**Band gap and ionisation energy of films with (001) faces that contain germanium**

The band gap and ionisation energy given below for 9 films with (001) faces that contain germanium come from calculations with PBE0@PBE in GPAW 26.7.0. Before the calculations, the structures were relaxed with a different method, PBEsol.

| crystal | crystal structure | film | band gap (eV) | ionisation energy (eV) |
|---|---|---|---|---|
| MgGeO3(001) | C2/c | 10.2 Å | 5.18 | 8.095 |
| GeO2(001) | P4_12_12 | 9.0 Å | 4.81 | 9.885 |
| SiGe(001) | C2/m | 13.4 Å, H-capped | 2.26 | 5.396 |
| ZrGeO4(001) | I4_1/a | 5.3 Å | 6.36 | 9.085 |
| SiGeO4(001) | P2_1 | 7.0 Å | 5.67 | 9.896 |
| Si2Ge(001) | C2/m | 10.0 Å, H-capped | 2.58 | 5.632 |
| Si3Ge2(001) | C2/m | 5.3 Å, H-capped | 3.64 | 6.038 |
| ZrGeSeO3(001) | – | 10 Å, Se at the surface | 2.00 | 5.556 |
| Al2Ge2O7(001) | C2/c | 4.6 Å | 5.87 | 8.388 |

On the whole, crystals with a larger band gap also tend to have a higher ionisation energy, although the trend is not without exceptions. A counterexample is ZrGeO4(001), whose band gap (6.36 eV) is larger than that of SiGeO4(001) (5.67 eV) but whose ionisation energy (9.085 eV) is lower than the value for SiGeO4(001) (9.896 eV). At one end of the range sits SiGeO4(001), whose ionisation energy is 9.896 eV, and at the other end sits SiGe(001), with 5.396 eV.